Distance to the site's neighbours, change in volume per atom and maximum gap near the Fermi level of point defects in crystals that contain nitrogen

The table below lists the distance to the site's neighbours, change in volume per atom and maximum gap near the Fermi level of 8 point defects in crystals that contain nitrogen. All values were calculated with PBEsol using VASP.

<table>
<tr><th>crystal</th><th>crystal structure</th><th>defect</th><th>mean distance to neighbours (Å)</th><th>change in volume (%)</th><th>max. gap near the Fermi level (eV)</th></tr>
<tr><td>ScInN2</td><td>R-3m</td><td>Ge-doped, −2% biaxial strain in the (0001) plane, cell of 28 atoms</td><td>2.20</td><td>-0.293</td><td>1.1</td></tr>
<tr><td>BN</td><td>wurtzite</td><td>Ge-doped, cell of 36 atoms</td><td>1.79</td><td>4.457</td><td>4.5</td></tr>
<tr><td>InAlN2</td><td>P3m1</td><td>5.56% O, +1% biaxial strain in the (0001) plane</td><td>2.10</td><td>0.551</td><td>0.8</td></tr>
<tr><td>MnN2O6</td><td>Pa-3</td><td>Ag-doped, cell of 36 atoms</td><td>2.41</td><td>1.373</td><td>1.1</td></tr>
<tr><td>Zr3Ge3N8</td><td>R3</td><td>Sc-doped, cell of 28 atoms</td><td>2.10</td><td>1.332</td><td>1.8</td></tr>
<tr><td>Sc3InN4</td><td>I4/mmm</td><td>Zr-doped, cell of 32 atoms</td><td>2.22</td><td>0.334</td><td>0.6</td></tr>
<tr><td>AlIn2N3</td><td>Cm</td><td>16.7% Si</td><td>1.82</td><td>-0.141</td><td>0.5</td></tr>
<tr><td>Al2Ga3N5</td><td>Cm</td><td>6.67% O</td><td>2.00</td><td>0.928</td><td>2.2</td></tr>
</table>

There is a tendency in the table for the change in volume per atom to be larger where the maximum gap near the Fermi level is larger. Ge-doped ScInN2 and Zr-doped Sc3InN4 are one example that goes against this tendency. Ge-doped ScInN2 has the larger maximum gap near the Fermi level (1.1 eV against 0.6 eV), but its change in volume per atom is smaller: -0.293 % against 0.334 %.